# Calculated density and lattice parameter a for crystals of space group I4/mmm that contain palladium

Below are the density and lattice parameter a of 8 crystals of space group I4/mmm that contain palladium. The calculations used CHGNet 0.3.0 as implemented in the chgnet package. The mean atomic mass was obtained from the formula and is not an output of the runs.

```
crystal,mean atomic mass (u),density (g/cm³),a (Å)
LaPd2Si2,81.58,7.319,4.297
La2PdO4,64.03,7.020,4.107
NbPd3,103.04,10.880,3.969
TaPd3,125.05,13.302,3.958
VPd3,92.55,10.382,3.898
FeCo2Pd,70.03,9.424,3.708
Hf2Pd,154.47,13.069,3.340
Cu2Pd,77.84,9.898,3.041
```

TaPd3 has the highest density in the table, 13.302 g/cm³, and La2PdO4 has the lowest density, 7.020 g/cm³. The mean atomic mass and the density tend to rise together: a higher mean atomic mass usually comes with a higher density. LaPd2Si2 and FeCo2Pd run counter to this tendency. The mean atomic mass of LaPd2Si2 (81.58 u) exceeds that of FeCo2Pd (70.03 u), whereas the density of LaPd2Si2 (7.319 g/cm³) is lower than that of FeCo2Pd (9.424 g/cm³). LaPd2Si2 is less dense than FeCo2Pd even though its atoms are heavier. The reason is the room its atoms take up, with a volume per atom of 18.51 Å³ against 12.34 Å³. Down the group, the density rises without a break: VPd3 10.382 g/cm³, NbPd3 10.880 g/cm³, TaPd3 13.302 g/cm³.